Mean nearest-neighbour distance and band gap of sheets that contain oxygen

For 12 sheets that contain oxygen, mean nearest-neighbour distance and band gap were calculated with LDA using Quantum ESPRESSO 7.5. The results are listed below.

| crystal | form | mean nearest-neighbour distance (Å) | band gap (eV) |
|---|---|---|---|
| HfO2 | 2 layers | 2.08 | 4.83 |
| ZrO2 | single layer | 2.09 | 4.51 |
| PbO | single layer | 2.29 | 2.72 |
| SnPbO2 | single layer | 2.24 | 2.57 |
| GeO | single layer | 2.05 | 2.05 |
| CdPO3 | single layer | 1.70 | 1.65 |
| PtO2 | 4 layers | 2.01 | 1.39 |
| Cd2SbPO6 | single layer | 1.84 | 0.47 |
| BaSnO2 | single layer | 2.31 | 0.00 |
| ReMoO6 | single layer | 1.79 | 0.00 |
| NiSnCl2O2 | single layer | 2.15 | 0.00 |
| NiO | single layer | 1.85 | 0.00 |

Across these crystals, band gap and mean nearest-neighbour distance vary without a clear connection.